Listed here are 7 point defects in crystals that contain oxygen together with their gap between filled and empty levels and maximum atomic spin moment, as calculated in VASP at the mBJ level. These calculations start from structures that had already been relaxed with PBEsol.

| crystal | crystal structure | defect | gap between filled and empty levels (eV) | max. spin moment of an atom (μB) |
|---|---|---|---|---|
| GeSnO4 | P-42_1m | 25% V | 2.52 | 0.91 |
| SiO2 | P3_121 | N-doped, cell of 27 atoms | 4.72 | 0.61 |
| HfO2 | P2_12_12 | 12.5% N | 3.56 | 0.60 |
| BaSrTi2O6 | I4mm | 16.7% N | 1.05 | 0.58 |
| MgO | rock salt | H interstitial, cell of 55 atoms | 3.37 | 0.40 |
| SiGeO4 | Cmmm | Ag-doped, cell of 24 atoms | 0.00 | 0.38 |
| KTaO3 | cubic perovskite | Ti-doped, cell of 40 atoms | 0.00 | 0.13 |

Of the crystals listed, GeSnO4 with 25% V has the largest maximum atomic spin moment (0.91 μB) and Ti-doped KTaO3 the smallest (0.13 μB). There is a broad tendency for the maximum atomic spin moment and the gap between filled and empty levels to rise together, with some exceptions. GeSnO4 with 25% V does not follow this pattern: its maximum atomic spin moment is larger than that of HfO2 with 12.5% N (0.91 μB against 0.60 μB), yet its gap between filled and empty levels is smaller (2.52 eV against 3.56 eV).